**Computed defect formation energy and maximum gap near the Fermi level for point defects in crystals that contain silicon**

For 9 point defects in crystals that contain silicon, we calculate the defect formation energy and maximum gap near the Fermi level with PBEsol, running the calculations in GPAW, and collect the results in the table below.

```
crystal    crystal structure                                             defect  defect formation energy (eV)  max. gap near the Fermi level (eV)
SiGe                      Cm  Si-on-Ge antisite (site 4 of 6), cell of 36 atoms                         0.013                                0.45
Si7Ge                     Cm         Si vacancy (site 5 of 7), cell of 31 atoms                         2.865                                0.52
Si4Ge5Sn                Imm2  Sn-on-Ge antisite (site 2 of 5), cell of 30 atoms                         0.291                                0.24
Ge2SiN4               P2_1/m  Si-on-Ge antisite (site 2 of 2), cell of 28 atoms                        -2.350                                2.77
Si5GeN8                F-43m  Ge-on-Si antisite (6-fold site), cell of 28 atoms                         2.812                                2.87
SiO2                  C222_1                  Cu interstitial, cell of 37 atoms                         3.777                                1.56
SiGe2SnO8               C2/m                   O interstitial, cell of 37 atoms                         2.590                                2.08
Mg2SiSnN4               Ama2                Si-on-Sn antisite, cell of 32 atoms                        -2.386                                0.78
Si4GeC5                 P3m1          C vacancy (site 1 of 5), cell of 39 atoms                         3.979                                0.54
```

In these crystals, the maximum gap near the Fermi level does not follow the defect formation energy in any clear way. The largest maximum gap near the Fermi level belongs to the Ge-on-Si antisite in Si5GeN8 (2.87 eV) and the smallest to the Sn-on-Ge antisite in Si4Ge5Sn (0.24 eV).

The defects carry no charge. Their energies treat atoms as exchanged with the pure elements.